### The Debye temperature and volume per atom of crystals of three elements

The table below lists the Debye temperature and volume per atom of 17 crystals of three elements, all calculated with PBEsol in Quantum ESPRESSO 7.5.

```
crystal          structure  elastic Debye temperature (K)  volume per atom (Å³)
B6PN5                   R3                         1617.2                   6.8
BNO4                   I-4                          929.2                   8.0
ZrTi2B6               R-3m                         1098.5                   9.0
SrTiO3    cubic perovskite                          692.3                  11.8
NiIrSi2             Pmc2_1                          397.7                  13.0
Sc3ZrRu4             Im-3m                          397.9                  16.1
Sc4AlRu3             Im-3m                          403.7                  16.5
TiFeSb        half-Heusler                          339.0                  16.9
BeMoO4                 I-4                          419.3                  19.7
Cs3NaF4              Pm-3m                          191.7                  24.1
ZnCdSe2                R3m                          217.9                  25.2
Ba2SrCl6             P-62m                          236.1                  26.8
K4Cl3F               Pm-3m                          251.9                  28.0
Ba2AuP             Heusler                          201.0                  29.2
In2SbP               P-4m2                          227.7                  29.8
BaAuSb            P6_3/mmc                          200.2                  30.1
RbNa3Br4             Pm-3m                          182.5                  30.7
```

Looking at the Debye temperature, the largest value belongs to B6PN5 (1617.2 K) and the smallest to RbNa3Br4 (182.5 K). As a rule, though not a strict one, the volume per atom decreases as the Debye temperature increases. The trend does not hold for In2SbP and Cs3NaF4. Although the Debye temperature of In2SbP is higher (227.7 K versus 191.7 K), its volume per atom (29.8 Å³) is larger than that of Cs3NaF4 (24.1 Å³). The mean Debye temperature is 1215.0 K among the 3 entries that contain boron and 311.3 K among those that do not.